The table lists the mean nearest-neighbour distance, longitudinal speed of sound and Debye temperature of 9 crystals that contain copper, calculated with MACE-MPA-0+D3(BJ) in MACE 0.3.16.

| crystal | mean nearest-neighbour distance (Å) | longitudinal speed of sound (km/s) | elastic Debye temperature (K) |
|---|---|---|---|
| AlGaCu2O4 (R-3m) | 1.89 | 6.649 | 517.2 |
| Y4Cu4SeS3O4 (I4mm) | 2.31 | 4.695 | 335.6 |
| CuSiAsS (R3m) | 2.21 | 5.375 | 337.7 |
| Y2Cu2SeSO2 (Imma) | 2.33 | 4.533 | 316.9 |
| LaAlCu2O4 (C2/m) | 1.91 | 5.665 | 359.1 |
| GaInCu2O4 (P2/m) | 1.91 | 5.607 | 388.1 |
| NbCuO3 (Cc) | 1.96 | 6.043 | 386.1 |
| ScInCu2O4 (P312) | 1.92 | 5.701 | 354.9 |
| La2YCu3O6 (C2/m) | 1.95 | 5.387 | 323.1 |

As a rule, though not without exception, the crystals with a larger mean nearest-neighbour distance show a lower Debye temperature. The tendency does not hold for CuSiAsS compared with La2YCu3O6. Although the mean nearest-neighbour distance of CuSiAsS is larger, 2.21 Å as opposed to 1.95 Å, its Debye temperature of 337.7 K is higher than the 323.1 K of La2YCu3O6.